The table lists change in volume per atom and distance to the site's neighbours for 20 point defects in crystals that contain potassium. All values were calculated with PBEsol in VASP.

```
crystal    crystal structure                                                               defect  change in volume (%)  mean distance to neighbours (Å)
KSb                   P2_1/c                                           Rb-doped, cell of 32 atoms                  0.78                           3.7830
KNaAl2Ge2               P4mm                                                               25% Si                 −0.49                           2.5638
KN3                   I4/mcm   C-doped, +1.5% biaxial strain in the (001) plane, cell of 32 atoms                  1.22                           2.5681
K2MoO4                  C2/m                                           Sr-doped, cell of 28 atoms                 −1.61                           2.5738
Rb2KVF6                Fm-3m                                                              16.7% O                 −1.29                           1.6511
K2SnAs2S6                P-3                                           Cd-doped, cell of 33 atoms                 −1.16                           2.5790
KNa4CuSb2               R-3m                                           Ge-doped, cell of 32 atoms                 −1.07                           2.2825
KMgP                    Cmme  Ba-doped, −4.5% biaxial strain in the (110) plane, cell of 24 atoms                  0.29                           3.4997
K4CdAs2                 R-3m                                           Sr-doped, cell of 28 atoms                 −1.58                           3.6759
KNiF3       cubic perovskite                                           Al-doped, cell of 30 atoms                  0.99                           1.8260
KBrO3                    R3m                                           Rb-doped, cell of 35 atoms                  0.78                           3.0489
KCd4P3                  R-3m                     6.25% Ag, −3% biaxial strain in the (0001) plane                  0.11                           2.4101
K3NaCr2O8              P-3m1                                                             12.5% Br                 14.34                           2.3333
KCoO2                 P4/nmm                                           Ca-doped, cell of 32 atoms                 −2.64                           2.3790
K2TaNbO6                  Pm                                                              8.33% P                  9.58                           2.4469
KNaI2                   R-3m                                           Cl-doped, cell of 28 atoms                 −2.24                           3.1230
K3As                P6_3/mmc                                           Se-doped, cell of 24 atoms                  1.38                           3.6287
K2NiO2                I4/mmm     H-doped, −1% biaxial strain in the (001) plane, cell of 25 atoms                 −0.37                           1.5779
RbKNb2O6                Amm2                                                              16.7% N                 22.47                           1.9958
K2CaC2O6                R-3m                                                               25% Al                  6.31                           1.6788
```

Sorting the table by the change in volume per atom does not bring the distances to the site's neighbours into any clear order. The distance to the site's neighbours is largest for Rb-doped KSb (3.7830 Å). It is smallest for H-doped K2NiO2 (1.5779 Å).